**Crystals of space group Cm: minimum optical phonon frequency and maximum zone-centre phonon frequency without LO shift**

The minimum optical phonon frequency and maximum zone-centre phonon frequency without LO shift given here for 16 crystals of space group Cm are calculated values, obtained with PET-MAD-S 1.6 in UPET.

```
crystal     min. optical phonon at Γ (cm⁻¹)  max. phonon at Γ, no LO shift (cm⁻¹)
Y2In3BN6                               -599                                1379.5
ScGa2B3N6                              -126                                1067.3
In5BN6                                 -477                                1028.6
SiSnC                                    75                                 902.9
HfSi3Ge2C2                               82                                 884.8
AlGa2BN4                                143                                 833.0
TiRuCN                                   77                                 769.0
HfWN                                     87                                 652.8
Zr5HfN6                                 140                                 636.5
Si7Ge                                   103                                 503.4
Ga4Se2SI                                -47                                 358.2
GaIn5P6                                  57                                 346.4
AlGa2InSb4                               40                                 310.0
Ge2Bi2Te5                               -86                                 166.2
Cd6Te5Se                                 28                                 163.5
GeSnBi2Te5                              -95                                 140.3
```

The highest maximum zone-centre phonon frequency without LO shift in the table is found for Y2In3BN6 (1379.5 cm⁻¹), the lowest for GeSnBi2Te5 (140.3 cm⁻¹). Within this set, the maximum zone-centre phonon frequency without LO shift gives no clear indication of the minimum optical phonon frequency. For the 4 crystals that contain boron, the mean maximum zone-centre phonon frequency without LO shift amounts to 1077.1 cm⁻¹. For all others it is 486.2 cm⁻¹. In the table, negative phonon frequencies denote imaginary frequencies, which indicate that the structure is not stable in this form.